The table below lists the volume per atom and Fermi velocity of 11 elemental crystals, calculated with r2SCAN+D4 in VASP.

<table>
<tr><th>crystal</th><th>volume per atom (Å³)</th><th>mean Fermi velocity (×10⁵ m/s)</th></tr>
<tr><td>Se (Pm-3m)</td><td>22.0</td><td>16.8</td></tr>
<tr><td>Sb (Pm-3m)</td><td>29.0</td><td>16.7</td></tr>
<tr><td>In (bcc)</td><td>26.2</td><td>15.7</td></tr>
<tr><td>Ag (R-3m)</td><td>17.1</td><td>14.0</td></tr>
<tr><td>In (Pm-3m)</td><td>27.9</td><td>13.9</td></tr>
<tr><td>Si (Pm-3m)</td><td>15.9</td><td>13.8</td></tr>
<tr><td>Na (bcc)</td><td>38.5</td><td>11.1</td></tr>
<tr><td>K (bcc)</td><td>75.1</td><td>8.9</td></tr>
<tr><td>Rb (hcp)</td><td>94.3</td><td>8.0</td></tr>
<tr><td>Ca (fcc)</td><td>42.8</td><td>4.5</td></tr>
<tr><td>Ba (bcc)</td><td>64.7</td><td>4.0</td></tr>
</table>

A higher Fermi velocity tends to come with a smaller volume per atom in this table. It does not hold for Sb and Si. Here the crystal with the higher Fermi velocity, Sb (16.7 ×10⁵ m/s against 13.8 ×10⁵ m/s), is also the one whose volume per atom is larger (29.0 Å³ against 15.9 Å³). The highest Fermi velocity belongs to Se, and the lowest to Ba.